Calculated bulk modulus, mean nearest-neighbour distance and longitudinal speed of sound for 10 crystals of space group I-42m that contain silicon. Method: PET-MAD-S 1.6. Code: UPET. Mean atomic mass was taken from the chemical formula. No calculation involved. These calculations do not show whether all of these crystals can be made. Some exist only on paper.

| crystal | bulk modulus (GPa) | mean nearest-neighbour distance (Å) | longitudinal speed of sound (km/s) | mean atomic mass (u) |
|---|---|---|---|---|
| Si7C | 107.3 | 2.09 | 8.97 | 26.08 |
| Si7Ge | 84.8 | 2.36 | 7.58 | 33.65 |
| Li2CdSiS4 | 45.5 | 2.26 | 5.02 | 35.33 |
| Si7Sn | 79.3 | 2.39 | 6.91 | 39.41 |
| NbV8MoSi6 | 186.3 | 2.45 | 7.55 | 47.81 |
| Si7Pb | 75.6 | 2.40 | 6.00 | 50.47 |
| Cu2HgSiS4 | 74.5 | 2.24 | 4.63 | 60.50 |
| CdAg2SiS4 | 59.9 | 2.30 | 4.27 | 60.56 |
| Cu2HgSiSe4 | 62.9 | 2.38 | 3.95 | 83.96 |
| Si2GeSn5 | 50.4 | 2.66 | 4.07 | 90.29 |

For longitudinal speed of sound, Si7C is at the top with 8.97 km/s and Cu2HgSiSe4 at the bottom with 3.95 km/s. Crystals with a higher mean atomic mass mostly have a lower longitudinal speed of sound. Not without exceptions. Not all pairs follow. For NbV8MoSi6, mean atomic mass is 47.81 u and longitudinal speed of sound is 7.55 km/s. For Li2CdSiS4, mean atomic mass is 35.33 u and longitudinal speed of sound is 5.02 km/s. So the higher mean atomic mass comes with the higher longitudinal speed of sound here. Down the group, longitudinal speed of sound goes down every step: Si7Ge 7.58 km/s, Si7Sn 6.91 km/s, Si7Pb 6.00 km/s.